## Calculated density, volume per atom and formation energy of crystals of space group Fm-3m that contain fluorine

I calculated density, volume per atom and formation energy for 11 crystals of space group Fm-3m that contain fluorine with PET-MAD-S 1.6, using UPET 0.3.1. The results are collected in the table below.

```
crystal,density (g/cm³),volume per atom (Å³),formation energy (eV/atom)
CaTiF6,2.40,17.48,-3.93
CaSiF6,2.48,15.26,-3.77
SiF3,2.53,13.97,-2.75
K2SiF6,2.81,14.46,-3.44
Na2LiScF6,2.86,12.31,-3.51
Na2ScInF6,2.94,18.05,-3.03
GeF3,3.24,16.63,-2.40
SnF3,3.49,20.91,-2.57
CaPbF6,3.73,20.09,-2.92
Rb2GeF6,3.86,17.07,-3.02
PbF3,4.75,23.07,-2.30
```

I find the highest density for PbF3 (4.75 g/cm³) and the lowest for CaTiF6 (2.40 g/cm³). On the whole, a higher density goes with a higher formation energy in this table. This does not hold for Na2ScInF6 and SiF3. Although Na2ScInF6 has the higher density (2.94 g/cm³ against 2.53 g/cm³), its formation energy of −3.03 eV/atom is lower than that of SiF3, −2.75 eV/atom. For the series SiF3 2.53 g/cm³, GeF3 3.24 g/cm³, SnF3 3.49 g/cm³, PbF3 4.75 g/cm³, in which one element moves down its group, I find that the density increases steadily. Averaged over the 3 crystals that contain silicon, the density is 2.61 g/cm³, against 3.41 g/cm³ for the remaining ones.